Gathered in the table are 14 crystals of two elements, together with their density, mean nearest-neighbour distance and density of states near the Fermi level as calculated with the unnamed plane-wave code using r2SCAN.

```
crystal,structure,density (g/cm³),mean nearest-neighbour distance (Å),DOS within 0.2 eV of the Fermi level (states/eV per atom)
Co3As,Pm-3n,9.0,2.335,0.886
SiGe,C2/c,4.3,2.372,0.086
TiS,WC type,4.5,2.477,0.163
CuPt,R-3m,15.8,2.646,0.389
Hf2Ni,antifluorite,11.7,2.676,1.443
In2Ni,I4/mcm,8.6,2.707,0.415
YS,rock salt,4.8,2.763,0.445
RhPb,P6/mmm,12.3,2.785,0.333
ZrRu,CsCl type,9.2,2.823,0.258
InGe,I-4m2,6.9,2.834,0.469
ScTi5,P-62m,4.3,2.899,0.897
BaGa2,P4/nmm,5.4,2.946,0.286
InCd3,Cu3Au type,8.2,3.181,0.315
K2Br3,R-3c,3.0,3.228,1.060
```

- SiGe has the lowest density of states near the Fermi level in the table, 0.086 states/eV per atom, whereas that of Hf2Ni, 1.443 states/eV per atom, is the highest.
- Within this table, the density of states near the Fermi level and the mean nearest-neighbour distance show no clear relation to each other.
- Co3As and ScTi5 have nearly the same density of states near the Fermi level, 0.886 states/eV per atom and 0.897 states/eV per atom, but clearly different mean nearest-neighbour distances, 2.335 Å and 2.899 Å.